Computed mean nearest-neighbour distance and density of states near the Fermi level for crystals that contain chromium

For 12 crystals that contain chromium, the mean nearest-neighbour distance and density of states near the Fermi level were calculated with PBEsol. The calculations were performed with VASP 6.6.1, and the results are collected in the table. The column for the mean atomic mass contains no calculated results, since this quantity is determined by the formula.

```
crystal,structure,mean nearest-neighbour distance (Å),DOS within 0.2 eV of the Fermi level (states/eV per atom),mean atomic mass (u)
Ta2CrWP4,P3m1,2.425,0.509,90.20
HfCrFe2,P4/mmm,2.469,1.072,85.54
Cr2TeSe,Amm2,2.631,0.684,77.64
Cr2In,I4/mmm,2.513,0.912,72.94
VCrSe2,P-3m1,2.548,0.994,65.22
CrGe,NiAs type,2.463,1.050,62.31
Cr2GaAs,P2_1,2.379,0.946,62.16
Nb4CrN5,P-6m2,2.167,0.290,49.37
HfTiCr2N4,P2/m,2.084,0.242,48.30
CrMoCN,P3m1,2.066,0.485,43.49
Cr3P4,Immm,2.318,0.551,39.98
CrFeCo2N4,Cm,1.788,0.698,35.22
```

In general, a higher mean atomic mass is accompanied by a larger mean nearest-neighbour distance. One deviation from the trend is found when Ta2CrWP4 is compared with VCrSe2: with a higher mean atomic mass (90.20 u against 65.22 u), Ta2CrWP4 nevertheless has a mean nearest-neighbour distance that is smaller (2.425 Å against 2.548 Å). The largest mean nearest-neighbour distance in the table is found for Cr2TeSe, at 2.631 Å, and the smallest for CrFeCo2N4, at 1.788 Å.